# Calculated volume per atom and bulk modulus for crystals that contain caesium

The values in the following table are volume per atom and bulk modulus for 9 crystals that contain caesium, all computed with PET-MAD-S 1.6 in UPET.

```
crystal       structure  volume per atom (Å³)  bulk modulus (GPa)
Cs2GeSnCl6       P4/mmm                  32.1                  26
CsRbSnI6          F-43m                  44.2                  10
CsTiTlF6           P3m1                  17.2                  27
Cs2PtH3F3          Fmm2                  19.6                  18
Cs2RbBiH6         Fm-3m                  23.2                  16
CsI           CsCl type                  48.7                  12
Cs2GeSnI6        P4/mmm                  45.1                  17
CsKCl2             Cmcm                  35.9                  16
CsRbNa2Be2F8         P3                  16.9                  30
```

Of all entries, CsI shows the largest volume per atom (48.7 Å³) and CsRbNa2Be2F8 the smallest (16.9 Å³). On the whole, the volume per atom falls as the bulk modulus rises: where the bulk modulus is higher, the volume per atom is mostly smaller. Cs2GeSnI6 and Cs2RbBiH6 go against this tendency. Cs2GeSnI6 has the higher bulk modulus (17 GPa against 16 GPa), yet its volume per atom is larger (45.1 Å³ against 23.2 Å³). Averaged over the 3 crystals that contain iodine, the volume per atom is 46.0 Å³. For the rest it is 24.1 Å³.